The surface energy and mean nearest-neighbour distance tabulated here were calculated for 10 films that contain indium. The calculations used MACE-MPA-0 and were run in MACE 0.3.16.

```
crystal            crystal structure    film  surface energy (J/m²)  mean nearest-neighbour distance (Å)
Na3In(100)                    I4/mmm   7.3 Å                   0.25                               3.2725
In3Sb2As(010)                   Imm2  13.5 Å                   0.38                               2.7363
AlGaIn2Sb4(11-20)                R3m   6.8 Å                   0.41                               2.7277
In2SbAs(11-20)                   R3m   6.8 Å                   0.42                               2.6927
CuInS2(110)                    I-42d   9.9 Å                   0.42                               2.3334
AlInCO(11-20)                   P3m1   6.8 Å                   0.91                               1.9547
Sc2GaInN4(110)                P4/mmm   6.7 Å                   0.95                               2.1514
Sc2In(11-20)                P6_3/mmc  10.0 Å                   1.07                               3.0114
In2O3(010)                      Pbcn   5.6 Å                   1.21                               2.1119
AlInO3(11-20)                    R3c  10.3 Å                   1.24                               1.9226
```

There is a general tendency for the surface energy to be lower where the mean nearest-neighbour distance is larger, although the pattern is not strict. An exception is Sc2In(11-20) compared with CuInS2(110): although the mean nearest-neighbour distance of Sc2In(11-20) is larger (3.0114 Å against 2.3334 Å), its surface energy is higher (1.07 J/m² against 0.42 J/m²).